This table gives calculated values of the minimum optical phonon frequency and maximum zone-centre phonon frequency without LO shift for 6 crystals that contain lutetium. All values come from MACE-MPA-0 calculations run in MACE.

| crystal | structure | min. optical phonon at Γ (cm⁻¹) | max. phonon at Γ, no LO shift (cm⁻¹) |
|---|---|---|---|
| Lu2TaN3O | Immm | -217.65 | 839 |
| LaLuAl2O6 | P4/nbm | -178.41 | 800 |
| Lu2GaInO6 | P-3m1 | -142.70 | 627 |
| La2LuYO6 | P2_1/c | 65.73 | 590 |
| LiLuO2 | R-3m | 85.36 | 506 |
| LuAlO3 | R3m | 166.30 | 630 |

In most cases, the crystals whose minimum optical phonon frequency is higher are those whose maximum zone-centre phonon frequency without LO shift is lower. One exception is LuAlO3, whose minimum optical phonon frequency of 166.30 cm⁻¹ is higher than the 65.73 cm⁻¹ of La2LuYO6, whilst its maximum zone-centre phonon frequency without LO shift, 630 cm⁻¹, is higher than 590 cm⁻¹. The highest maximum zone-centre phonon frequency without LO shift in the table belongs to Lu2TaN3O and the lowest maximum zone-centre phonon frequency without LO shift to LiLuO2.

Look for negative values among the phonon frequencies below. Each one marks an imaginary frequency, and this means the structure is not stable as it stands.